Values of band gap and volume per atom for 6 crystals that contain indium follow. They were calculated with HSEsol+SOC in the unnamed plane-wave code. The mean atomic mass is not calculated but follows from the formula.

| crystal | structure | band gap (eV) | mean atomic mass (u) | volume per atom (Å³) |
|---|---|---|---|---|
| LiInS2 | I-42d | 3.26 | 46.5 | 22.2 |
| NaInS2 | I-42d | 3.04 | 50.5 | 25.9 |
| InAgS2 | I-42d | 1.40 | 71.7 | 23.8 |
| InAuS2 | I-42d | 0.17 | 94.0 | 23.2 |
| InAg7 | Fm-3m | 0.00 | 108.7 | 17.3 |
| InPt7 | Fm-3m | 0.00 | 185.0 | 15.2 |

NaInS2 has the largest volume per atom (25.9 Å³), InPt7 the smallest volume per atom (15.2 Å³). On the whole, the mean atomic mass is lower where the volume per atom is larger. The trend does not hold for InAgS2 and LiInS2. InAgS2 has the larger volume per atom, 23.8 Å³ against 22.2 Å³, but its mean atomic mass is higher, 71.7 u against 46.5 u.